Calculated effective electron mass and minimum direct gap of crystals of space group R3m

The effective electron mass and minimum direct gap of 9 crystals of space group R3m have been calculated with PBEsol, using VASP. The results are collected in the following table. Unlike the other columns, the mean atomic mass follows directly from the formula.

| crystal | electron mass (mₑ) | mean atomic mass (u) | minimum direct gap (eV) |
|---|---|---|---|
| BaCaTi2O6 | 0.930 | 36.91 | 2.248 |
| ScB4N5 | 2.661 | 15.82 | 2.045 |
| Tl3AsO3 | 0.577 | 105.15 | 1.877 |
| LiSbTeO | 0.271 | 68.07 | 1.458 |
| MgZn4Se4S | 0.122 | 63.38 | 1.375 |
| BePb3SeS3 | 0.607 | 100.72 | 1.108 |
| Ga2CS | 0.313 | 45.88 | 1.083 |
| ZrGe2N4 | 0.147 | 41.79 | 0.972 |
| Zn3Cd2Te4Se | 0.069 | 101.03 | 0.519 |

The smallest minimum direct gap was calculated for Zn3Cd2Te4Se and the largest for BaCaTi2O6, with values of 0.519 eV and 2.248 eV respectively. A tendency is seen for the effective electron mass to rise with the minimum direct gap: a larger minimum direct gap mostly goes with a larger effective electron mass.

One exception is given by LiSbTeO, whose minimum direct gap (1.458 eV) is larger than that of BePb3SeS3 (1.108 eV) while its effective electron mass (0.271 mₑ) is smaller than that of BePb3SeS3 (0.607 mₑ). MgZn4Se4S and Ga2CS also depart from the tendency. Although a larger minimum direct gap is obtained for MgZn4Se4S (1.375 eV, compared with 1.083 eV for Ga2CS), its effective electron mass of 0.122 mₑ is smaller than the 0.313 mₑ found for Ga2CS. For the 3 entries that contain oxygen, the mean minimum direct gap comes to 1.861 eV. The other entries give a mean of 1.184 eV.